# Maximum gap near the Fermi level, defect formation energy and outward shift of the neighbours for a set of point defects in crystals that contain selenium

Listed are 9 point defects in crystals that contain selenium together with their maximum gap near the Fermi level, defect formation energy and outward shift of the neighbours. The numbers come from calculations with r2SCAN, run in the unnamed plane-wave code.

\begin{tabular}{lrrrrr}
\hline
crystal & crystal structure & defect & max. gap near the Fermi level (eV) & defect formation energy (eV) & mean outward shift of neighbours (Å) \\
\hline
PtSn3SeS7 & R3m & S vacancy (site 3 of 3), cell of 23 atoms & 0.541 & 2.002 & 0.06 \\
Zn3CdSeS3 & Cm & S vacancy (site 3 of 3), +1.6\% biaxial strain in the (001) plane, cell of 31 atoms & 1.727 & 3.648 & -0.10 \\
MgPbTeSe & R3m & Te-on-Mg antisite, cell of 28 atoms & 0.761 & 3.429 & 0.21 \\
MgZn6Te2Se5 & R3m & Se vacancy (site 4 of 5), cell of 41 atoms & 0.968 & 3.801 & -0.03 \\
MgMnCr4Se8 & F-43m & Cr vacancy, cell of 27 atoms & 0.252 & 4.168 & 0.09 \\
Zn2SeS & P-4m2 & Zn-on-Se antisite, cell of 32 atoms & 1.598 & 4.062 & -0.09 \\
HfTiSe4 & Pc & Hf vacancy, cell of 23 atoms & 0.473 & 6.026 & 0.11 \\
Sr2ZrCu2Se5 & C2/m & Cu vacancy, cell of 29 atoms & 0.281 & 0.568 & -0.03 \\
Mg2Zn4Te5Se & P3m1 & Te vacancy (site 4 of 5), cell of 35 atoms & 1.419 & 3.497 & -0.09 \\
\hline
\end{tabular}

By and large, the outward shift of the neighbours and the maximum gap near the Fermi level move in opposite directions here: where the outward shift of the neighbours is larger, the maximum gap near the Fermi level is usually smaller. Compare the Te-on-Mg antisite in MgPbTeSe with the Cu vacancy in Sr2ZrCu2Se5. The outward shift of the neighbours is 0.21 Å for the Te-on-Mg antisite in MgPbTeSe and -0.03 Å for the Cu vacancy in Sr2ZrCu2Se5, so the Te-on-Mg antisite in MgPbTeSe has the larger outward shift of the neighbours. Even so, its maximum gap near the Fermi level is larger: 0.761 eV against 0.281 eV. The largest outward shift of the neighbours in the table belongs to the Te-on-Mg antisite in MgPbTeSe, at 0.21 Å. At the other end, the S vacancy in Zn3CdSeS3 has the smallest outward shift of the neighbours, at -0.10 Å. If you separate out the 4 crystals that contain zinc, their mean outward shift of the neighbours comes to -0.08 Å. The remaining crystals have a mean of 0.09 Å.